We calculated the net spin moment per atom and density of states near the Fermi level of 10 films that contain titanium with r2SCAN in VASP, and the results are listed below. The crystal structures had been relaxed beforehand with PBEsol.

```json
[
  {"crystal": "TiTa2(110)", "crystal structure": "–", "film": "14 Å, Ti at the surface", "net moment per atom (μB)": 0.548, "DOS within 0.2 eV of the Fermi level (states/eV per atom)": 1.194},
  {"crystal": "HfTi6In(0001)", "crystal structure": "–", "film": "9 Å, In at the surface", "net moment per atom (μB)": 0.370, "DOS within 0.2 eV of the Fermi level (states/eV per atom)": 0.994},
  {"crystal": "TiAu2(001)", "crystal structure": "I4/mmm", "film": "12.7 Å", "net moment per atom (μB)": 0.315, "DOS within 0.2 eV of the Fermi level (states/eV per atom)": 0.790},
  {"crystal": "Ti6SnPb(0001)", "crystal structure": "–", "film": "10 Å, Sn at the surface", "net moment per atom (μB)": 0.310, "DOS within 0.2 eV of the Fermi level (states/eV per atom)": 0.865},
  {"crystal": "Ti3Au2Pt(110)", "crystal structure": "–", "film": "7 Å, Pt at the surface", "net moment per atom (μB)": 0.307, "DOS within 0.2 eV of the Fermi level (states/eV per atom)": 0.918},
  {"crystal": "Ba2TiMnSe6(10-10)", "crystal structure": "P-3m1", "film": "6.0 Å", "net moment per atom (μB)": 0.271, "DOS within 0.2 eV of the Fermi level (states/eV per atom)": 0.283},
  {"crystal": "Zr2Ti2CrN5(010)", "crystal structure": "Immm", "film": "4.4 Å", "net moment per atom (μB)": 0.267, "DOS within 0.2 eV of the Fermi level (states/eV per atom)": 0.514},
  {"crystal": "TiNbO4(010)", "crystal structure": "Pnc2", "film": "4.7 Å", "net moment per atom (μB)": 0.169, "DOS within 0.2 eV of the Fermi level (states/eV per atom)": 0.293},
  {"crystal": "TiVO4(100)", "crystal structure": "Cmmm", "film": "9.7 Å", "net moment per atom (μB)": 0.167, "DOS within 0.2 eV of the Fermi level (states/eV per atom)": 0.198},
  {"crystal": "Ti3Nb3Se2O10(100)", "crystal structure": "–", "film": "10 Å, Se at the surface", "net moment per atom (μB)": 0.138, "DOS within 0.2 eV of the Fermi level (states/eV per atom)": 0.356}
]
```

On the whole, crystals with a higher density of states near the Fermi level also have a larger net spin moment per atom, though not every pair follows this. Not all crystals follow this pattern. The density of states near the Fermi level is higher for Ti3Au2Pt(110) (0.918 states/eV per atom) than for TiAu2(001) (0.790 states/eV per atom), whereas the net spin moment per atom of Ti3Au2Pt(110) (0.307 μB) is smaller than that of TiAu2(001) (0.315 μB). Looking down the net spin moment per atom column, the largest value belongs to TiTa2(110) (0.548 μB) and the smallest to Ti3Nb3Se2O10(100) (0.138 μB).